### Distance to the site's neighbours and change in volume per atom across point defects in crystals that contain tellurium

The table below lists the distance to the site's neighbours and change in volume per atom of 7 point defects in crystals that contain tellurium, all calculated with revTPSS in VASP.

```
crystal,crystal structure,defect,mean distance to neighbours (Å),change in volume (%)
MnTe2,Pa-3,12.5% Bi,2.85,2.13
SnPbTeSe,R3m,14.3% Cl,3.18,1.47
Ni5Te8,P-3m1,"Zn-doped, cell of 26 atoms",2.71,0.82
GaInTe2,R-3m,"Hg-doped, cell of 28 atoms",3.05,0.81
ZnHgTeS,P3m1,"Ag-doped, cell of 32 atoms",2.52,-1.13
GeSn2Te2Se,P3m1,25% In,3.10,-1.82
ScTe,P6_3/mmc,25% W,2.75,-3.03
```

As far as this table goes, the change in volume per atom doesn't follow the distance to the site's neighbours in any consistent way. MnTe2 with 12.5% Bi has the largest change in volume per atom in the table (2.13 %), and ScTe with 25% W has the smallest change in volume per atom (-3.03 %).